I ran rev-vdW-DF2 calculations in Quantum ESPRESSO 7.5 for 7 bromine-doped crystals that contain sulfur, and the table below gives the distance to the site's neighbours, change in volume per atom and maximum gap near the Fermi level that came out of them.

\begin{tabular}{lrrrrr}
\hline
crystal & crystal structure & defect & mean distance to neighbours (Å) & change in volume (\%) & max. gap near the Fermi level (eV) \\
\hline
ZnPbS2 & R3m & Br-doped, cell of 28 atoms & 2.7233 & 2.06 & 0.93 \\
Sc2Ge2S5 & P-3m1 & Br-doped, cell of 36 atoms & 2.9288 & 2.45 & 0.88 \\
WS2 & P6\_3/mmc & Br-doped, cell of 24 atoms & 2.6548 & 1.01 & 0.64 \\
WMoSeS3 & R3m & Br-doped, −1.5\% biaxial strain in the (0001) plane, cell of 24 atoms & 2.6545 & 0.70 & 0.56 \\
WMoSe3S & P3m1 & Br-doped, cell of 36 atoms & 2.6512 & -0.27 & 0.46 \\
W2Te2SeS & P3m1 & Br-doped, cell of 24 atoms & 2.6566 & 1.06 & 0.38 \\
WMo2Se2S4 & P3m1 & Br-doped, cell of 36 atoms & 2.6344 & 0.19 & 0.25 \\
\hline
\end{tabular}

- The largest change in volume per atom belongs to Br-doped Sc2Ge2S5 and the smallest change in volume per atom belongs to Br-doped WMoSe3S, with values of 2.45 % and -0.27 %.
- The distance to the site's neighbours follows the change in volume per atom fairly well, in the sense that crystals whose change in volume per atom is larger mostly have a larger distance to the site's neighbours too.
- An example that does not follow the pattern is Br-doped WMo2Se2S4, whose change in volume per atom of 0.19 % exceeds the -0.27 % of Br-doped WMoSe3S, while the distance to the site's neighbours of Br-doped WMo2Se2S4 (2.6344 Å) is smaller than that of Br-doped WMoSe3S (2.6512 Å).
- If you separate out the 3 crystals that contain molybdenum, their mean change in volume per atom is 0.21 %, against 1.65 % for the remaining ones.